The table lists the mean nearest-neighbour distance, minimum optical phonon frequency, maximum zone-centre phonon frequency without LO shift and band gap of 12 crystals of space group P6_3mc that contain oxygen, calculated with PBEsol in the unnamed plane-wave code.

| crystal | mean nearest-neighbour distance (Å) | min. optical phonon at Γ (cm⁻¹) | max. phonon at Γ, no LO shift (cm⁻¹) | band gap (eV) |
|---|---|---|---|---|
| CaInAsO | 2.2871 | 48.2 | 543.8 | 0.756 |
| YInCO | 2.2150 | 56.4 | 562.3 | 1.138 |
| YScCO | 2.1501 | 77.1 | 632.2 | 1.242 |
| CaGaAsO | 2.1244 | 55.0 | 617.6 | 1.622 |
| CaAlAsO | 2.0754 | 75.5 | 769.5 | 2.029 |
| Zn2GeO3 | 1.9904 | -46.2 | 497.6 | 0.771 |
| Mg2Pd3O8 | 1.9813 | 78.6 | 664.3 | 0.809 |
| ZnO | 1.9692 | 47.3 | 541.1 | 0.630 |
| Mg2Ni3O8 | 1.8776 | 90.3 | 725.9 | 0.259 |
| Ca2GeO4 | 1.8524 | -183.2 | 936.3 | 2.897 |
| GeSnO4 | 1.7565 | -143.6 | 1018.9 | 2.029 |
| TiGeO4 | 1.7486 | -50.2 | 1027.9 | 4.400 |

In the table, TiGeO4 has the largest band gap, at 4.400 eV, and Mg2Ni3O8 has the smallest band gap, at 0.259 eV. A larger band gap generally goes with a higher maximum zone-centre phonon frequency without LO shift. Compare YInCO with Mg2Ni3O8: the band gap is 1.138 eV and 0.259 eV, so YInCO has the larger band gap. The maximum zone-centre phonon frequency without LO shift of YInCO (562.3 cm⁻¹) is nevertheless lower than that of Mg2Ni3O8 (725.9 cm⁻¹). Averaged over the 4 crystals that contain germanium, the band gap is 2.524 eV. Averaged over the others, it is 1.061 eV. The table reports imaginary frequencies as negative values. A structure with at least one of them is not stable in the form shown. These results do not establish that each crystal can be made. Some of the structures exist only on paper.